The table below lists the density and effective electron mass of 8 crystals of four elements. All values were calculated with PBE in the unnamed code.

\begin{tabular}{lrr}
\hline
crystal & density (g/cm³) & electron mass (mₑ) \\
\hline
Sc2P3H3O9 (P6\_3/m) & 2.222 & 1.964 \\
Li2TaPO6 (R-3) & 5.859 & 1.163 \\
LaY2GaO6 (P3m1) & 5.885 & 0.649 \\
Ba2SrTi3O9 (Pmm2) & 5.536 & 0.648 \\
Mg2Zn3CdO6 (C2) & 4.851 & 0.210 \\
Al2GaInN4 (P-4m2) & 5.039 & 0.195 \\
Al3GaIn2N6 (P3m1) & 5.120 & 0.167 \\
Mg2Zn3Te3Se2 (R3m) & 4.554 & 0.116 \\
\hline
\end{tabular}

Among these crystals, the effective electron mass is largest for Sc2P3H3O9 (1.964 mₑ) and smallest for Mg2Zn3Te3Se2 (0.116 mₑ). In this table, there is no clear relation between the effective electron mass and the density. The mean effective electron mass is 0.927 mₑ for the 5 crystals that contain oxygen and 0.159 mₑ for the others.